### Values of effective hole mass, effective electron mass and band gap for crystals that contain gallium

The 8 crystals that contain gallium below are listed with their effective hole mass, effective electron mass and band gap, computed by SCAN in VASP. Mean atomic masses are derived from the formulas, not from the calculations. These results do not establish that every crystal listed can be made. Some of the crystals exist only on paper.

```
crystal             hole mass (mₑ)  mean atomic mass (u)  electron mass (mₑ)  band gap (eV)
GaAl3N4 (Cm)                 0.750                  25.8                0.28            4.1
Al2GaInO6 (P-3m1)            1.500                  33.5                0.30            3.4
AgGaS2 (I-42d)               0.502                  60.4                0.17            1.4
Ga3InN4 (Pm)                 0.373                  47.5                0.13            1.3
AlGaO3 (I4/mcm)              1.459                  28.9                0.21            1.0
GaInHgTe4 (I-4)              0.173                 127.9                0.08            0.7
Ga5SbAs2P2 (Imm2)            0.123                  68.2                0.06            0.7
Al2Ga2SbAs3 (Cmm2)           0.146                  67.5                0.08            0.6
```

Extremes of effective hole mass: maximum 1.500 mₑ (Al2GaInO6), minimum 0.123 mₑ (Ga5SbAs2P2). The table shows a broad positive relation between effective electron mass and effective hole mass: a larger effective electron mass usually accompanies a larger effective hole mass. An exception is GaAl3N4: its effective electron mass is larger than that of AlGaO3 (0.28 mₑ against 0.21 mₑ), yet its effective hole mass is smaller (0.750 mₑ against 1.459 mₑ). The 4 crystals that contain aluminium have a mean effective hole mass of 0.964 mₑ, the remaining ones 0.293 mₑ.